Computed values: density, transverse speed of sound, Young's modulus and maximum zone-centre phonon frequency without LO shift of crystals of space group Pm

Here we look at 9 crystals of space group Pm. For each one, the table gives the density, transverse speed of sound, Young's modulus and maximum zone-centre phonon frequency without LO shift as calculated with PET-MAD-S 1.6 using UPET.

| crystal | density (g/cm³) | transverse speed of sound (km/s) | Young's modulus (GPa) | max. phonon at Γ, no LO shift (cm⁻¹) |
|---|---|---|---|---|
| GaAl3N4 | 4.025 | 5.516 | 303 | 742 |
| Ti3NbSi4 | 4.862 | 4.574 | 249 | 456 |
| HfTi7Si8 | 5.073 | 4.315 | 231 | 445 |
| Zr3TiN2 | 6.395 | 3.637 | 216 | 532 |
| WSiC2 | 8.477 | 3.266 | 241 | 903 |
| Si11Sn5 | 3.854 | 3.133 | 96 | 474 |
| NbAl3Cu3Mo | 6.739 | 3.116 | 170 | 373 |
| Mg6TeSe3S2 | 3.037 | 2.435 | 48 | 351 |
| Hf3Si3N8 | 6.596 | 2.242 | 92 | 1022 |

Next, compare Young's modulus and transverse speed of sound. In this table, a higher Young's modulus usually goes along with a higher transverse speed of sound. Exceptions do occur, such as WSiC2 compared with HfTi7Si8. With 241 GPa against 231 GPa, WSiC2 has the higher Young's modulus, but its transverse speed of sound (3.266 km/s) is lower than that of HfTi7Si8 (4.315 km/s). Among these crystals, GaAl3N4 has the highest transverse speed of sound (5.516 km/s). The lowest value, 2.242 km/s, is found for Hf3Si3N8.